## A look at the density of states near the Fermi level, density and mean nearest-neighbour distance of crystals of three elements

Using Quantum ESPRESSO 7.5 and LDA, I worked out the density of states near the Fermi level, density and mean nearest-neighbour distance of 10 crystals of three elements. The results are gathered in the table. I include the mean atomic mass for reference. It depends only on the formula.

```
crystal            DOS within 0.2 eV of the Fermi level (states/eV per atom)  density (g/cm³)  mean nearest-neighbour distance (Å)  mean atomic mass (u)
InCuPt2 (P4/mmm)                                                         0.2           16.017                               2.7261                   142
TaMoN2 (P-3m1)                                                           0.4           12.646                               2.1711                    76
Hf2BC (R-3m)                                                             0.4           12.439                               2.3105                    95
Au2BrCl (R-3m)                                                           0.4           10.449                               2.7149                   127
Hg2TeS (R3m)                                                             0.1            8.032                               2.5842                   140
MnCo2Si (Heusler)                                                        0.3            7.996                               2.3839                    50
Zr4C3N (Pm-3m)                                                           0.2            7.017                               2.3067                    52
BaZrGe2 (Pmn2_1)                                                         0.6            6.779                               2.7567                    93
Cu2IN (I-4m2)                                                            0.7            5.983                               2.0030                    67
Al3AsN4 (P-43m)                                                          0.2            3.872                               1.9264                    26
```

- The mean atomic mass and the mean nearest-neighbour distance largely move in step: the higher the one, the larger the other, as a rule.
- The tendency does not hold for TaMoN2 compared with MnCo2Si. Although the mean atomic mass of TaMoN2 is higher (76 u against 50 u), its mean nearest-neighbour distance, 2.1711 Å, is smaller than the 2.3839 Å of MnCo2Si.
- Likewise, Hg2TeS has a higher mean atomic mass than BaZrGe2 (140 u and 93 u), while the mean nearest-neighbour distance of Hg2TeS, 2.5842 Å, is smaller than the 2.7567 Å of BaZrGe2.
- If I sort the table by mean nearest-neighbour distance, BaZrGe2 comes out on top at 2.7567 Å and Al3AsN4 at the bottom at 1.9264 Å.